# Data set: volume per atom, effective electron mass and effective hole mass of crystals that contain germanium

Each row holds one of 10 crystals that contain germanium, with its volume per atom, effective electron mass and effective hole mass as calculated by PBEsol in GPAW.

<table>
<tr><th>crystal</th><th>structure</th><th>volume per atom (Å³)</th><th>electron mass (mₑ)</th><th>hole mass (mₑ)</th></tr>
<tr><td>Ti3GeO8</td><td>Immm</td><td>10.18</td><td>0.84</td><td>1.999</td></tr>
<tr><td>ZrSi2GeO8</td><td>P2/m</td><td>9.47</td><td>0.69</td><td>1.544</td></tr>
<tr><td>YTlGe2N4</td><td>I-4</td><td>14.30</td><td>0.54</td><td>0.937</td></tr>
<tr><td>SiGeO4</td><td>C222_1</td><td>14.46</td><td>0.52</td><td>2.542</td></tr>
<tr><td>Ge3C5</td><td>Cm</td><td>10.34</td><td>0.45</td><td>0.461</td></tr>
<tr><td>Na2GeO3</td><td>Cmc2_1</td><td>14.02</td><td>0.42</td><td>3.266</td></tr>
<tr><td>SiGe4SnN8</td><td>R3m</td><td>10.24</td><td>0.42</td><td>0.728</td></tr>
<tr><td>Si7GeC8</td><td>F-43m</td><td>10.60</td><td>0.31</td><td>0.511</td></tr>
<tr><td>Si2Ge3Sn</td><td>C222_1</td><td>23.50</td><td>0.27</td><td>0.091</td></tr>
<tr><td>Mg2Ge2SbAs2P</td><td>C2</td><td>25.36</td><td>0.09</td><td>0.145</td></tr>
</table>

In most cases, a crystal whose volume per atom is larger has a smaller effective electron mass. YTlGe2N4 breaks the pattern relative to SiGe4SnN8. Its volume per atom is larger (14.30 Å³ against 10.24 Å³), while its effective electron mass is larger (0.54 mₑ against 0.42 mₑ). SiGeO4 and Si7GeC8 give another counterexample. Compared with Si7GeC8, SiGeO4 shows a larger volume per atom (14.46 Å³ versus 10.60 Å³) together with a larger effective electron mass (0.52 mₑ versus 0.31 mₑ).